## Table of distance to the site's neighbours and change in volume per atom for point defects in crystals that contain iron

The table below lists the distance to the site's neighbours and change in volume per atom of 7 point defects in crystals that contain iron, calculated with EAM in LAMMPS.

| crystal | crystal structure | defect | mean distance to neighbours (Å) | change in volume (%) |
|---|---|---|---|---|
| Fe3Co4Ni5 | Pm | 20% Au | 2.5819 | 4.342 |
| Fe2Ni3Pt3 | P4mm | 16.7% Au | 2.6135 | 4.145 |
| FeCoNi | Imm2 | Pt-doped, cell of 27 atoms | 2.5345 | 0.442 |
| FeNi | P4/mmm | 12.5% Pt, +0.75% biaxial strain in the (001) plane | 2.5412 | 0.270 |
| FeCo2Ni | P4/mmm | 12.5% Cu | 2.5266 | 0.044 |
| Fe2Co3Pt3 | P-4m2 | 12.5% Cu | 2.5826 | -0.034 |
| FeNiCu | P3m1 | Pt-doped, cell of 27 atoms | 2.5499 | -0.071 |

Knowing the change in volume per atom of a crystal in this table tells you little about its distance to the site's neighbours. Fe2Ni3Pt3 with 16.7% Au has the largest distance to the site's neighbours in the table, at 2.6135 Å, and FeCo2Ni with 12.5% Cu the smallest, at 2.5266 Å.